Calculated values of elastic constant C12 and mean nearest-neighbour distance for 8 crystals of space group P-6 follow. Method: PET-OMat-S. Program: UPET.

```
crystal,C12 (GPa),mean nearest-neighbour distance (Å)
Sr2CuS3,65.59,2.4420
Hf6AlBSb,60.45,2.7268
Hf6SiSnB,74.16,2.6684
Ca3Ag3As2P,34.06,2.8148
Ba2CuS3,45.82,2.4948
Si3Pb3N8,85.99,1.8654
Ca2CuS3,71.16,2.3880
Ba2CuTe3,35.92,2.8155
```

Elastic constant C12 and mean nearest-neighbour distance tend to run opposite ways: a higher elastic constant C12 mostly means a smaller mean nearest-neighbour distance. The tendency fails for Hf6SiSnB compared with Sr2CuS3: elastic constant C12 74.16 GPa against 65.59 GPa, yet mean nearest-neighbour distance 2.6684 Å against 2.4420 Å, so its mean nearest-neighbour distance is larger despite its higher elastic constant C12. The elastic constant C12 is highest for Si3Pb3N8 and lowest for Ca3Ag3As2P, at 85.99 GPa and 34.06 GPa. Series with one element going down a group: Ca2CuS3 71.16 GPa, Sr2CuS3 65.59 GPa, Ba2CuS3 45.82 GPa. The elastic constant C12 falls throughout.